### Crystals of space group P-1 that contain oxygen: maximum atomic spin moment and band gap on the k-point mesh

Calculated maximum atomic spin moment and band gap on the k-point mesh of 15 crystals of space group P-1 that contain oxygen. Method r2SCAN, program VASP. The structures used had been relaxed with PBE+U. Gaps under 0.1 eV are given as zero. Mean atomic mass follows from the formula, not from the calculations.

| crystal | mean atomic mass (u) | max. spin moment of an atom (μB) | gap on the k-point mesh (eV) |
|---|---|---|---|
| NiCu2I6O18 | 45.7 | 1.66 | 0.0 |
| NaLiV4O8 | 25.8 | 1.75 | 0.2 |
| V2HgP4O14 | 31.0 | 1.85 | 0.6 |
| Na2CrI6O18 | 42.5 | 2.06 | 0.5 |
| La5CoOs3O16 | 63.2 | 2.63 | 0.6 |
| VCrMoO7 | 31.1 | 2.80 | 1.9 |
| KCoP2O7 | 24.7 | 3.06 | 1.0 |
| BaFe2P2O8 | 33.8 | 3.62 | 1.1 |
| BaMn2Ge2O8 | 40.0 | 3.70 | 1.1 |
| MnBi2O2F5 | 60.0 | 3.74 | 0.9 |
| Li3Fe4SnO8 | 30.7 | 3.90 | 0.0 |
| K2Fe2Sn2O7 | 41.5 | 3.95 | 2.2 |
| La5MnOs3O16 | 63.0 | 4.37 | 0.0 |
| Mn2CoReO6 | 45.1 | 4.47 | 0.0 |
| TiVMn2O6 | 30.5 | 4.49 | 0.1 |

TiVMn2O6 has the largest maximum atomic spin moment (4.49 μB), and NiCu2I6O18 has the smallest maximum atomic spin moment (1.66 μB). In this table, band gap on the k-point mesh does not follow maximum atomic spin moment in any clear way. Li3Fe4SnO8 and K2Fe2Sn2O7 have nearly the same maximum atomic spin moment (3.90 μB, 3.95 μB) but clearly different band gap on the k-point mesh (0.0 eV, 2.2 eV). Some of these crystals exist only on paper, and calculations of this kind cannot tell whether they can be made.